# Data set on crystals that contain germanium: formation energy and effective hole mass

In the table, 9 crystals that contain germanium are listed together with their formation energy and effective hole mass, obtained from rVV10 calculations performed in VASP. The column of mean atomic mass is given for reference and follows from the formula alone.

\begin{tabular}{lrrrr}
\hline
crystal & structure & mean atomic mass (u) & formation energy (eV/atom) & hole mass (mₑ) \\
\hline
GeBiSbSe4 & R3m & 102.75 & -0.289 & 0.486 \\
HfTi2Ge3O9 & P4mm & 42.41 & -2.442 & 0.734 \\
Ge2SnPbSe3S & Cm & 92.52 & -0.403 & 0.639 \\
Ge2TeSe & Pmc2\_1 & 87.96 & -0.153 & 0.520 \\
Pd2SiGeS6 & Cm & 50.59 & -0.527 & 0.992 \\
Ge3SnTeSe3 & Pm & 87.64 & -0.257 & 0.355 \\
GeBiSbTe4 & R-3m & 130.54 & -0.153 & 0.083 \\
GeSn3I8 & R-3m & 120.33 & -0.828 & 0.846 \\
GeSnBi2Sb2S8 & R3m & 79.24 & -0.446 & 0.750 \\
\hline
\end{tabular}

The smallest effective hole mass was calculated for GeBiSbTe4, 0.083 mₑ, whereas Pd2SiGeS6 reaches the largest effective hole mass in the set, 0.992 mₑ. When the crystals are compared in pairs, the one with the larger effective hole mass usually has the lower formation energy. Compare Pd2SiGeS6 and HfTi2Ge3O9: the effective hole mass is larger for Pd2SiGeS6 (0.992 mₑ against 0.734 mₑ), whereas the formation energy of Pd2SiGeS6 is higher (−0.527 eV/atom against −2.442 eV/atom). This does not follow the tendency.